### Calculated volume per atom, density and band gap of crystals of the CsCl type

We calculated the volume per atom, density and band gap for 6 crystals of the CsCl type and collected the results in the table below. The method was PBE, and the program was the unnamed code. Note for beginners: the mean atomic mass was obtained from the chemical formula alone, not from the calculations.

```
crystal	volume per atom (Å³)	mean atomic mass (u)	density (g/cm³)	band gap (eV)
LiF	8.4	12.97	2.6	7.49
KF	17.3	29.05	2.8	6.27
NaF	11.8	20.99	3.0	5.66
LaSe	25.6	108.94	7.1	0.00
YbOs	18.9	181.64	16.0	0.00
RhOs	14.6	146.57	16.7	0.00
```

We then looked at a series in which one element moved down its group while the rest stayed the same: LiF 7.49 eV, NaF 5.66 eV, KF 6.27 eV. Here the band gap went up at some steps and down at others. When we sorted the crystals by density, the band gap mostly went the other way: where the density was higher, the band gap was usually smaller.